### Films that contain silicon: band gap and ionisation energy

For 8 films that contain silicon, we calculated the band gap and ionisation energy with HSE06@PBE as implemented in GPAW. All structures were first relaxed with PBEsol, a method other than the one used here.

```
crystal         crystal structure                     film  band gap (eV)  ionisation energy (eV)
Li2CdSiO4(100)               C2/m                    9.6 Å           3.38                     4.2
SiGe4(100)                   C2/m         17.2 Å, H-capped           1.28                     4.7
Si5Ge(010)                   Imm2         11.6 Å, H-capped           1.55                     4.9
ZnSiCS(11-20)                 R3m                    9.9 Å           1.94                     5.6
ZrSiN2F2(010)                   –    7 Å, F at the surface           4.07                     6.7
MgSiO3(100)                     –  10 Å, Si at the surface           5.02                     7.9
SiO2(0001)                 P3_121                    9.1 Å           5.54                     9.8
SiGeO4(010)                Pmn2_1                    8.7 Å           5.09                     9.8
```

In most cases, the crystals with the larger band gap also have the higher ionisation energy. The tendency does not hold for Li2CdSiO4(100) and Si5Ge(010). Although Li2CdSiO4(100) has a larger band gap, 3.38 eV compared with 1.55 eV, its ionisation energy of 4.2 eV is lower than the 4.9 eV of Si5Ge(010). The mean band gap is 4.76 eV among the 4 crystals that contain oxygen and 2.21 eV among the others. The band gap is largest for SiO2(0001) and smallest for SiGe4(100).